## Calculated change in volume per atom, maximum atomic spin moment and distance to the site's neighbours of phosphorus-doped crystals that contain selenium

This table collects change in volume per atom, maximum atomic spin moment and distance to the site's neighbours for 10 phosphorus-doped crystals that contain selenium, all obtained from r2SCAN+D3(BJ) calculations in VASP.

```json
[
  {"crystal": "VMoTe3Se", "crystal structure": "P3m1", "defect": "P-doped, cell of 24 atoms", "change in volume (%)": -2.1, "max. spin moment of an atom (μB)": 1.23, "mean distance to neighbours (Å)": 2.38},
  {"crystal": "SnSeS", "crystal structure": "P2_1/m", "defect": "P-doped, cell of 24 atoms", "change in volume (%)": -1.7, "max. spin moment of an atom (μB)": 0.28, "mean distance to neighbours (Å)": 2.59},
  {"crystal": "AlSe", "crystal structure": "P-6m2", "defect": "P-doped, cell of 32 atoms", "change in volume (%)": -1.2, "max. spin moment of an atom (μB)": 0.18, "mean distance to neighbours (Å)": 2.31},
  {"crystal": "PtSnSe2S2", "crystal structure": "P3m1", "defect": "P-doped, cell of 36 atoms", "change in volume (%)": -1.0, "max. spin moment of an atom (μB)": 0.21, "mean distance to neighbours (Å)": 2.32},
  {"crystal": "Sn3Se4S2", "crystal structure": "P-3m1", "defect": "P-doped, cell of 36 atoms", "change in volume (%)": -0.8, "max. spin moment of an atom (μB)": 0.28, "mean distance to neighbours (Å)": 2.59},
  {"crystal": "Sn2Se3S", "crystal structure": "P2/m", "defect": "P-doped, cell of 24 atoms", "change in volume (%)": -0.6, "max. spin moment of an atom (μB)": 0.29, "mean distance to neighbours (Å)": 2.59},
  {"crystal": "SiSe2", "crystal structure": "Ibam", "defect": "P-doped, cell of 36 atoms", "change in volume (%)": -0.6, "max. spin moment of an atom (μB)": 0.33, "mean distance to neighbours (Å)": 2.23},
  {"crystal": "VWSe2S2", "crystal structure": "P3m1", "defect": "P-doped, cell of 24 atoms", "change in volume (%)": -0.5, "max. spin moment of an atom (μB)": 1.07, "mean distance to neighbours (Å)": 2.40},
  {"crystal": "Sn4SeS7", "crystal structure": "P3m1", "defect": "P-doped, cell of 36 atoms", "change in volume (%)": -0.4, "max. spin moment of an atom (μB)": 0.30, "mean distance to neighbours (Å)": 2.57},
  {"crystal": "In2SeS", "crystal structure": "P6_3mc", "defect": "P-doped, cell of 32 atoms", "change in volume (%)": -0.1, "max. spin moment of an atom (μB)": 0.20, "mean distance to neighbours (Å)": 2.51}
]
```

For these crystals, the maximum atomic spin moment is not a useful indicator of the distance to the site's neighbours. The maximum atomic spin moment ranges from 0.18 μB for P-doped AlSe to 1.23 μB for P-doped VMoTe3Se.